For this report I calculated the elastic constant C13, estimated Vickers hardness, elastic constant C11 and lattice parameter a of 15 crystals of space group P3m1 that contain arsenic, using PBEsol in the unnamed plane-wave code, and the results are gathered in the table below. These results do not show whether all of the crystals can be made in practice, and some of them have only been proposed on paper.

| crystal | C13 (GPa) | estimated Vickers hardness (GPa) | C11 (GPa) | a (Å) |
|---|---|---|---|---|
| In2SbAs | 28.24 | 3.32 | 81 | 4.4597 |
| In6Sb2AsP3 | 31.70 | 3.64 | 90 | 4.3294 |
| Ga2In4As3N3 | 52.51 | 4.04 | 116 | 3.7685 |
| Al2InSbAs2 | 33.37 | 4.28 | 97 | 4.2004 |
| GaIn2As3 | 33.09 | 4.50 | 102 | 4.2051 |
| Al2In4As5P | 33.30 | 4.56 | 106 | 4.1692 |
| AlGa2In3As6 | 31.79 | 4.65 | 104 | 4.1528 |
| AlGaSbAs | 28.57 | 4.94 | 106 | 4.1632 |
| Ga2SbAs | 28.52 | 5.26 | 111 | 4.1704 |
| Ga6Sb3As2P | 29.37 | 5.47 | 114 | 4.1428 |
| In6AsPN4 | 64.74 | 5.57 | 148 | 3.7300 |
| GaAlAs2 | 32.86 | 6.05 | 130 | 3.9965 |
| Al3As2P | 40.66 | 6.27 | 140 | 3.9638 |
| GaB3As4 | 37.83 | 11.77 | 210 | 3.4876 |
| B3Sb2As | 28.73 | 14.69 | 255 | 3.5760 |

Of the crystals in the table, B3Sb2As has the highest estimated Vickers hardness (14.69 GPa) and In2SbAs has the lowest estimated Vickers hardness (3.32 GPa). On the whole, crystals with a higher elastic constant C11 also have a higher estimated Vickers hardness, although the pattern is not perfect. One exception concerns Ga2In4As3N3 and AlGa2In3As6. The elastic constant C11 is higher for Ga2In4As3N3 (116 GPa) than for AlGa2In3As6 (104 GPa), while the estimated Vickers hardness of Ga2In4As3N3, at 4.04 GPa, is lower than that of AlGa2In3As6, at 4.65 GPa. The mean estimated Vickers hardness is 4.32 GPa for the 8 crystals that contain indium and 7.78 GPa for all the others.